Computed mean nearest-neighbour distance and surface energy of films with (010) faces

The table below lists the mean nearest-neighbour distance and surface energy of 10 films with (010) faces, all calculated with PET-OMat-S in UPET.

```
crystal           crystal structure    film  mean nearest-neighbour distance (Å)  surface energy (J/m²)
Sn2Pb3S5(010)                  C2/m   8.8 Å                               2.8594                    0.2
GaInS3(010)                      Cm   3.8 Å                               2.2515                    0.3
GeSn(010)                      Fmmm  10.9 Å                               2.7359                    0.4
GaInAs2(010)                     Cm   6.3 Å                               2.5314                    0.5
PtGe(010)                      Pnma   3.7 Å                               2.5438                    0.6
Ca2GeSn(010)                   Amm2   9.4 Å                               2.9079                    0.7
CuPtSn2(010)                   Pnnm  10.5 Å                               2.6420                    0.8
Nb2VSn(010)                    Ama2  11.0 Å                               2.6061                    1.9
Zr2HfAl3Ni3(010)               Amm2  17.8 Å                               2.5543                    2.0
CrMo(010)                      Cmmm   8.5 Å                               2.5109                    2.7
```

Knowing the surface energy of a crystal in this table tells one little about its mean nearest-neighbour distance. Of all the entries, Ca2GeSn(010) comes out with the largest mean nearest-neighbour distance (2.9079 Å) and GaInS3(010) with the smallest mean nearest-neighbour distance (2.2515 Å).